The following table gives calculated values of refractive index and volume per atom for 17 crystals of four elements. All values were obtained with PBE in VASP 6.6.1.

| crystal | structure | long-wavelength refractive index | volume per atom (Å³) |
|---|---|---|---|
| NaLiCO3 | C2/m | 1.530 | 11.456 |
| NaLiN2O6 | R-3 | 1.549 | 11.442 |
| CaHClO | P6_3mc | 1.692 | 16.444 |
| LaLuSO2 | P3m1 | 2.042 | 21.935 |
| YScAl2O6 | R32 | 2.108 | 10.046 |
| Li2TaSbO6 | P4/m | 2.143 | 11.537 |
| Hf2GeSnO8 | Immm | 2.150 | 11.960 |
| Mg4TeSeS2 | P3m1 | 2.159 | 26.552 |
| Mg2GeSnO4 | Pm | 2.190 | 15.576 |
| TaNbB2O8 | I-4m2 | 2.359 | 9.071 |
| Na2ZrMoO6 | R3 | 2.364 | 12.503 |
| ScInCu2O4 | P2/m | 2.367 | 13.733 |
| BaTi2PbO6 | I4mm | 2.377 | 14.229 |
| BaSrTi2O6 | R3m | 2.387 | 12.934 |
| TiTaGaO6 | P4_2nm | 2.470 | 11.042 |
| BaTi2PbO6 | R3m | 2.526 | 13.240 |
| YSc2InN4 | R3m | 3.145 | 12.696 |

At the extremes of the table are YSc2InN4, whose refractive index of 3.145 is the highest refractive index listed, and NaLiCO3, whose refractive index of 1.530 is the lowest refractive index. Within this set of crystals, the volume per atom does not appear to depend on the refractive index in any systematic way. The mean refractive index is 1.741 among the 3 crystals that contain lithium and 2.310 among those that do not. With a refractive index of 2.159, Mg4TeSeS2 closely matches Mg2GeSnO4 (2.190), but the volume per atom of Mg4TeSeS2, 26.552 Å³, is clearly distinct from the 15.576 Å³ of Mg2GeSnO4.